Calculated band gap, refractive index and effective hole mass of crystals of space group Pmc2_1

Below are 7 crystals of space group Pmc2_1. Their band gap, refractive index and effective hole mass come from r2SCAN calculations run in the unnamed code.

```
crystal,band gap (eV),long-wavelength refractive index,hole mass (mₑ)
ScBN2,1.795,2.587,0.7
GaAlN2,3.565,2.180,0.6
AlCdNO,1.156,2.177,1.1
CaAlNO,2.294,1.982,1.2
Cs2Sn2Br5Cl,2.840,1.929,1.3
WSnO5,1.789,1.893,4.7
HfTiO4,3.180,1.854,3.7
```

On the whole, the effective hole mass falls as the refractive index rises: where the refractive index is higher, the effective hole mass tends to be smaller. Compare ScBN2 and GaAlN2: the refractive index is 2.587 for ScBN2 and 2.180 for GaAlN2, while the effective hole mass is 0.7 mₑ and 0.6 mₑ. So here the higher refractive index goes with the larger effective hole mass. Of the crystals in the table, ScBN2 has the highest refractive index, 2.587, and HfTiO4 the lowest, 1.854.